# Calculated Young's modulus and formation energy of crystals that contain antimony

UPET calculations with PET-OMAD-S gave the Young's modulus and formation energy of the 14 crystals that contain antimony in the table.

| crystal | Young's modulus (GPa) | formation energy (eV/atom) |
|---|---|---|
| Ru3Sb4 (C2/m) | 135.38 | -0.111 |
| Zr2GaSb (Amm2) | 117.53 | -0.666 |
| Al6SbAs4P (Cm) | 90.53 | -0.385 |
| Al3Ga3Sb2As4 (P3m1) | 83.89 | -0.257 |
| Al3Ga3Sb2As4 (Pm) | 83.00 | -0.256 |
| Al4Sb3P (Amm2) | 73.47 | -0.181 |
| Cu6SbAsS8 (Pm) | 71.63 | -0.246 |
| GaAlSb2 (F-43m) | 69.65 | -0.119 |
| Ga2In2SbAs3 (Cm) | 67.19 | -0.185 |
| Ga2In2Sb3P (P3m1) | 62.55 | -0.109 |
| Al2GaIn3Sb6 (C2) | 59.93 | -0.088 |
| Ga3InBiSb2P (Cm) | 59.37 | -0.073 |
| AlGa2In3Sb6 (C2) | 58.68 | -0.087 |
| GaInSbN (Pmm2) | 48.16 | 0.074 |

The Young's modulus ranges from 48.16 GPa for GaInSbN to 135.38 GPa for Ru3Sb4. A higher formation energy generally goes with a lower Young's modulus here, though not in every case.

The tendency fails for Ru3Sb4 compared with Al3Ga3Sb2As4 (Pm). Its formation energy is higher (-0.111 eV/atom against -0.256 eV/atom), but its Young's modulus is higher (135.38 GPa against 83.00 GPa). The 6 crystals that contain indium have a mean Young's modulus of 59.31 GPa, the others one of 90.64 GPa.